# Crystals that contain copper: minimum optical phonon frequency and formation energy

Using SevenNet with SevenNet-0, the minimum optical phonon frequency and formation energy were calculated for 13 crystals that contain copper. The table below shows what came out.

| crystal | structure | min. optical phonon at Γ (cm⁻¹) | formation energy (eV/atom) |
|---|---|---|---|
| SrCuSO | Pmmm | -98 | -1.2091 |
| CaCu2Te2 | P-3m1 | 23 | -0.6496 |
| AlGaCu2O4 | Pc | 33 | -1.5504 |
| Cu5HgSbO6 | P-31c | 38 | -0.6361 |
| ThNaCuS3 | Cmcm | 40 | -1.3956 |
| CuSn2O3 | Cmm2 | 50 | -1.0540 |
| Zr3Ga2Cu4 | P-62m | 65 | -0.3294 |
| Co3Cu5 | P2/m | 71 | 0.1490 |
| Al4CuIr | I422 | 81 | -0.5162 |
| NbCu | R-3m | 82 | 0.2616 |
| CoCu6Ag | P4/mmm | 93 | 0.1188 |
| MnCoNi5Cu | Pmmm | 95 | 0.0294 |
| Al2CoCu | P4/mmm | 97 | -0.4390 |

The minimum optical phonon frequency spans a range from -98 cm⁻¹ for SrCuSO up to 97 cm⁻¹ for Al2CoCu. These are the lowest and highest values in the table. As a rule, crystals with a higher formation energy also have a higher minimum optical phonon frequency, though the rule does not hold in every case.

Co3Cu5 does not follow this pattern. Its formation energy of 0.1490 eV/atom is higher than the -0.4390 eV/atom of Al2CoCu, yet its minimum optical phonon frequency, 71 cm⁻¹, is lower than that of Al2CoCu (97 cm⁻¹). Likewise, CaCu2Te2 and ThNaCuS3 do not fit the tendency. The formation energy of CaCu2Te2 (-0.6496 eV/atom) is higher than that of ThNaCuS3 (-1.3956 eV/atom), while the minimum optical phonon frequency of CaCu2Te2 (23 cm⁻¹) is lower than the minimum optical phonon frequency of ThNaCuS3 (40 cm⁻¹). Let us look at the signs in the table. A frequency with a minus sign is an imaginary frequency, and its presence means that this form of the structure is not stable. Calculations of this kind do not tell us whether all of these crystals can actually be made. Some of them exist only on paper.